Crystals that contain fluorine compared by band gap and density

We ran PBE calculations in the unnamed plane-wave code for 8 crystals that contain fluorine, and the table gives their band gap and density. Mean atomic masses are listed for reference. They follow from the formula alone.

```
crystal,mean atomic mass (u),band gap (eV),density (g/cm³)
ZnPb6F (Fm-3m),165.9,0.00,7.1
Hf3F2 (P6/mmm),114.7,0.00,8.5
Ta2F (P-1),127.0,0.00,12.3
CuF (wurtzite),41.3,0.00,5.7
SiF (P-3m1),23.5,0.55,1.8
SiF2 (fluorite),22.0,3.00,2.7
BiF3 (ReO3 type),66.5,3.13,4.6
ZnF2 (fluorite),34.5,3.30,5.2
```

The density and the band gap tend to move in opposite directions: a higher density usually comes with a smaller band gap. Compare ZnF2 with SiF. With 5.2 g/cm³, ZnF2 has a higher density than SiF (1.8 g/cm³), and still its band gap of 3.30 eV is larger than that of SiF, which is 0.55 eV. As usual for PBE, the calculated band gaps are likely smaller than the measured ones.